## Calculated electron affinity, ionisation energy and band gap of single layers

In this table, 11 single layers appear with their electron affinity, ionisation energy and band gap. None of the numbers were measured. All were calculated with revTPSS in VASP 6.6.1. These calculations start from structures that had already been relaxed with PBE.

```
crystal     electron affinity (eV)  ionisation energy (eV)  band gap (eV)
SnSe2                          5.3                   6.157           0.85
SnS2                           5.2                   6.887           1.66
Si3GeC4                        2.5                   5.005           2.49
MgCd3I8                        3.9                   6.529           2.61
SiC                            2.4                   5.053           2.65
MgCdI4                         4.0                   6.495           2.51
SbAsTe2Se                      4.3                   4.993           0.69
Hf3TeSe2S3                     4.9                   5.503           0.59
MgI2                           2.7                   6.597           3.94
GaAuBr4                        4.7                   5.524           0.82
GeSiC2                         2.5                   4.960           2.41
```

The largest band gap in the table belongs to MgI2, at 3.94 eV, and the smallest to Hf3TeSe2S3, at 0.59 eV. As a tendency, band gap drops as electron affinity grows. Entries with a larger electron affinity generally show a smaller band gap. Against this tendency, SnS2 has a larger electron affinity than SbAsTe2Se (5.2 eV against 4.3 eV) but a larger band gap (1.66 eV against 0.69 eV).